## Selected crystals of three elements and their calculated electron mean free path at 300 K, volume per atom, elastic constant C44 and formation energy

Listed below are 11 crystals of three elements together with their electron mean free path at 300 K, volume per atom, elastic constant C44 and formation energy. These quantities were computed with PBEsol, and the calculations were run in the unnamed code.

| crystal | structure | electron mean free path at 300 K (nm) | volume per atom (Å³) | C44 (GPa) | formation energy (eV/atom) |
|---|---|---|---|---|---|
| Cu2AgPt | I-4m2 | 29.27 | 13.678 | 62.66 | 0.005 |
| Ta2Si3Ge | P4mm | 13.15 | 14.763 | 187.26 | -0.439 |
| Al2NiPt | Heusler | 13.06 | 13.110 | 101.94 | -0.827 |
| NbPtRh2 | P4/mmm | 8.60 | 14.575 | 184.80 | -0.622 |
| ZrNi4Cu | F-43m | 8.20 | 12.185 | 105.62 | -0.379 |
| TiTaC2 | P4/mmm | 7.16 | 10.462 | 200.17 | -0.868 |
| TaAl2Rh | P4/mmm | 6.82 | 14.972 | 115.59 | -0.459 |
| VMo2N3 | R32 | 6.11 | 9.400 | 190.15 | -0.823 |
| V2W3N5 | P-6m2 | 5.19 | 9.424 | 194.38 | -0.775 |
| NbCu6Mo | P4/mmm | 4.53 | 12.670 | 119.93 | 0.202 |
| NbAlMo2 | P4/mmm | 2.39 | 15.779 | 67.18 | -0.052 |

The values given here reveal no systematic dependence of the electron mean free path at 300 K on the elastic constant C44. Among the crystals in the table, Cu2AgPt has the longest electron mean free path at 300 K, at 29.27 nm, and NbAlMo2 has the shortest electron mean free path at 300 K, at 2.39 nm. A comparison of averages gives a mean electron mean free path at 300 K of 16.98 nm for the 3 crystals that contain platinum, against 6.69 nm for all other entries.